### Work function, density of states near the Fermi level and mean nearest-neighbour distance for films with (001) faces

Listed below are 13 films with (001) faces with their work function, density of states near the Fermi level and mean nearest-neighbour distance. All values were calculated with PBEsol, using GPAW 26.7.0.

| crystal | crystal structure | film | work function (eV) | DOS within 0.2 eV of the Fermi level (states/eV per atom) | mean nearest-neighbour distance (Å) |
|---|---|---|---|---|---|
| PtMo(001) | Pmma | 14.7 Å | 5.2 | 0.9 | 2.7004 |
| IrW(001) | Pmma | 9.6 Å | 5.2 | 0.8 | 2.6843 |
| Ta(001) | bcc | 9.8 Å | 3.9 | 0.8 | 2.7686 |
| Cr2MoB3(001) | – | 9 Å, Mo at the surface | 4.3 | 0.8 | 1.9570 |
| TiB(001) | Pnma | 11.3 Å | 3.8 | 0.7 | 2.0271 |
| Ta3Si5Ge(001) | C2 | 13.2 Å | 4.3 | 0.6 | 2.5767 |
| In(001) | I4/mmm | 14.0 Å | 4.0 | 0.5 | 3.1984 |
| VO2(001) | P4_2/mnm | 5.6 Å | 4.9 | 0.5 | 1.7758 |
| ZnAl2(001) | Immm | 4.2 Å | 4.3 | 0.4 | 2.7763 |
| CuAu2(001) | C2/c | 11.4 Å | 5.2 | 0.3 | 2.7028 |
| Cu(001) | fcc | 5.3 Å | 4.8 | 0.3 | 2.5008 |
| Hf2TaC3(001) | I4/mmm | 20.4 Å | 3.5 | 0.2 | 2.2258 |
| HfC(001) | rock salt | 16.1 Å | 4.2 | 0.1 | 2.2706 |

In(001) has the largest mean nearest-neighbour distance in the table, at 3.1984 Å, and VO2(001) the smallest, at 1.7758 Å. In this set, the work function does not follow the mean nearest-neighbour distance in any clear way.